Crystals that contain zinc: effective hole mass and band gap

I calculated the effective hole mass and band gap of 11 crystals that contain zinc with PBE+D3(BJ) in CP2K, and the table below lists the results. Geometries: relaxed earlier with PBEsol, then kept fixed for these calculations.

\begin{tabular}{lrrr}
\hline
crystal & structure & hole mass (mₑ) & band gap (eV) \\
\hline
ZnCdHgTe3 & P3m1 & 0.083 & 0.334 \\
ZnCdC2O6 & R32 & 2.070 & 3.275 \\
ZnHgSiSe2S2 & P-4 & 0.583 & 1.165 \\
Zn2TeSe & P2 & 0.126 & 0.484 \\
Zn6TeSe3S2 & P2 & 0.370 & 0.546 \\
MgZnCd3O5 & Cm & 0.255 & 0.301 \\
Zn2HgSe3 & Imm2 & 0.110 & 0.377 \\
ZnCO3 & R-3c & 1.675 & 3.720 \\
Zn2Al3InO8 & R-3m & 1.765 & 2.812 \\
MgZnO2 & Cm & 0.847 & 1.867 \\
Zn2Cd2TeSe2S & P3 & 0.254 & 0.942 \\
\hline
\end{tabular}

I see a tendency for the band gap to be larger where the effective hole mass is larger. I note MgZnCd3O5 as an exception. Against Zn2TeSe, it has the larger effective hole mass (0.255 mₑ against 0.126 mₑ), while its band gap is smaller (0.301 eV against 0.484 eV). Averaged over the 5 crystals that contain oxygen, the band gap is 2.395 eV. For the rest it is 0.641 eV. As usual with PBE+D3(BJ), the band gaps here are likely underestimated relative to experiment. Some of these crystals exist only on paper, and nothing in these calculations tells me whether they can be made.